# Crystals of space group Immm that contain nickel: formation energy and volume per atom

The table below gives the formation energy and volume per atom of 10 crystals of space group Immm that contain nickel, calculated with PBE in VASP.

| crystal | formation energy (eV/atom) | volume per atom (Å³) |
|---|---|---|
| Pr3Ni4Ge4 | -0.701 | 19.00 |
| Tm3Ni4Ge4 | -0.713 | 16.95 |
| Ho3Al9Ni2 | -0.512 | 17.97 |
| Dy6GaNi2 | -0.370 | 24.44 |
| Sr3Fe4Ni2Ge6 | -0.353 | 18.06 |
| ErTm2Mg4Ni4 | -0.093 | 18.98 |
| TmNiGe2 | -0.678 | 17.40 |
| Tm6Ni2Sb | -0.462 | 24.41 |
| Er3Ni6As2P4 | -0.921 | 14.55 |
| DyNiGe2 | -0.706 | 17.74 |

Of all the crystals listed, ErTm2Mg4Ni4 has the highest formation energy (-0.093 eV/atom) and Er3Ni6As2P4 the lowest (-0.921 eV/atom). You will see that formation energy and volume per atom tend to rise together: where the formation energy is higher, the volume per atom is mostly larger as well. Ho3Al9Ni2 and Pr3Ni4Ge4 run against this: Ho3Al9Ni2 has the higher formation energy (-0.512 eV/atom against -0.701 eV/atom), yet its volume per atom is smaller (17.97 Å³ against 19.00 Å³).